## Computed mean nearest-neighbour distance and formation energy for a set of crystals that contain nickel

The mean nearest-neighbour distance and formation energy given here for 10 crystals that contain nickel were obtained by calculation, with PBE as the method and SIESTA 5.4.2 as the code. Unlike the other columns, the mean atomic mass comes from the formula of each crystal rather than from the calculations.

```
crystal             mean atomic mass (u)  mean nearest-neighbour distance (Å)  formation energy (eV/atom)
InNi (CsCl type)                      87                               2.7205                       0.013
FeNiPt2 (P4/mmm)                     126                               2.6717                      −0.232
NiCuSnBi (Pmm2)                      112                               2.5950                       0.099
Ni2CuIr3 (P3m1)                      126                               2.5822                       0.102
Li2Al4NiPt (R-3m)                     47                               2.5537                      −0.636
NiCu3 (Cu3Au type)                    62                               2.5406                       0.028
NiCu (Cmmm)                           61                               2.4531                       0.062
Al3Ni5 (Cmmm)                         47                               2.4490                      −0.579
NiIrSi2 (Pmm2)                        77                               2.3836                      −0.504
Co3Ni2Si10 (Immm)                     38                               2.3125                      −0.425
```

Of the crystals in the table, InNi has the largest mean nearest-neighbour distance, at 2.7205 Å, and Co3Ni2Si10 the smallest mean nearest-neighbour distance, at 2.3125 Å. As a broad tendency, the crystals with a higher mean atomic mass are also the ones with a larger mean nearest-neighbour distance, though not in every case. One exception is NiIrSi2 compared with Li2Al4NiPt. Although the mean atomic mass of NiIrSi2 is higher, at 77 u against 47 u, its mean nearest-neighbour distance of 2.3836 Å is smaller than the 2.5537 Å of Li2Al4NiPt.